I calculated the effective electron mass, formation energy and mean nearest-neighbour distance of 9 crystals of space group Cmc2_1 with r2SCAN+rVV10, using the unnamed plane-wave code, and collect the results in the table below. The mean atomic mass is given for reference and comes from the chemical formula, not from any calculation.

```json
[
  {"crystal": "ScInTe3", "electron mass (mₑ)": 0.48, "formation energy (eV/atom)": -0.9195, "mean nearest-neighbour distance (Å)": 2.807, "mean atomic mass (u)": 108.5},
  {"crystal": "GaInSeS2", "electron mass (mₑ)": 0.20, "formation energy (eV/atom)": -0.8199, "mean nearest-neighbour distance (Å)": 2.355, "mean atomic mass (u)": 65.5},
  {"crystal": "Cu2GeSe2S", "electron mass (mₑ)": 0.07, "formation energy (eV/atom)": -0.3235, "mean nearest-neighbour distance (Å)": 2.291, "mean atomic mass (u)": 65.0},
  {"crystal": "Hf2GeN2O3", "electron mass (mₑ)": 1.07, "formation energy (eV/atom)": -2.2421, "mean nearest-neighbour distance (Å)": 1.972, "mean atomic mass (u)": 63.2},
  {"crystal": "ZnPbF4", "electron mass (mₑ)": 0.84, "formation energy (eV/atom)": -2.6060, "mean nearest-neighbour distance (Å)": 2.069, "mean atomic mass (u)": 58.1},
  {"crystal": "Al2GaAs3", "electron mass (mₑ)": 0.30, "formation energy (eV/atom)": -0.5414, "mean nearest-neighbour distance (Å)": 2.447, "mean atomic mass (u)": 58.1},
  {"crystal": "BaZnF4", "electron mass (mₑ)": 0.52, "formation energy (eV/atom)": -3.4474, "mean nearest-neighbour distance (Å)": 2.098, "mean atomic mass (u)": 46.5},
  {"crystal": "SrZnF4", "electron mass (mₑ)": 0.54, "formation energy (eV/atom)": -3.4375, "mean nearest-neighbour distance (Å)": 2.064, "mean atomic mass (u)": 38.2},
  {"crystal": "NbAlO4", "electron mass (mₑ)": 2.31, "formation energy (eV/atom)": -2.8965, "mean nearest-neighbour distance (Å)": 1.825, "mean atomic mass (u)": 30.6}
]
```

On the whole, the effective electron mass falls as the mean nearest-neighbour distance rises: where the mean nearest-neighbour distance is larger, the effective electron mass is mostly smaller. I find a departure from this tendency in ScInTe3 and Cu2GeSe2S. The mean nearest-neighbour distance is 2.807 Å for ScInTe3 and 2.291 Å for Cu2GeSe2S, so it is larger for ScInTe3, yet the effective electron mass of ScInTe3, 0.48 mₑ, is larger than the 0.07 mₑ of Cu2GeSe2S.